For 6 films with (10-10) faces that contain carbon we calculated the work function and density of states near the Fermi level with PBEsol in VASP 6.6.1, and the table collects the results.

| crystal | crystal structure | film | work function (eV) | DOS within 0.2 eV of the Fermi level (states/eV per atom) |
|---|---|---|---|---|
| V2C(10-10) | – | 10 Å, V at the surface | 3.295 | 0.9 |
| ScHf2C3(10-10) | P-3m1 | 5.7 Å | 3.883 | 0.8 |
| Zr2InC(10-10) | P6_3/mmc | 5.8 Å | 4.123 | 0.9 |
| TaNb2C3(10-10) | P-3m1 | 8.2 Å | 4.131 | 0.4 |
| Ta2NbC3(10-10) | P-3m1 | 5.4 Å | 4.324 | 0.4 |
| Ge3C(10-10) | P6_3mc | 9.3 Å | 4.768 | 0.3 |

Zr2InC(10-10) and TaNb2C3(10-10) have nearly the same work function, 4.123 eV and 4.131 eV, but their density of states near the Fermi level differs clearly: 0.9 states/eV per atom against 0.4 states/eV per atom. In general, a larger work function comes with a lower density of states near the Fermi level in this table, with some exceptions. One pair that breaks the pattern is Zr2InC(10-10) and ScHf2C3(10-10). The work function of Zr2InC(10-10) is 4.123 eV and that of ScHf2C3(10-10) is 3.883 eV, yet the density of states near the Fermi level of Zr2InC(10-10), 0.9 states/eV per atom, is higher than the 0.8 states/eV per atom of ScHf2C3(10-10).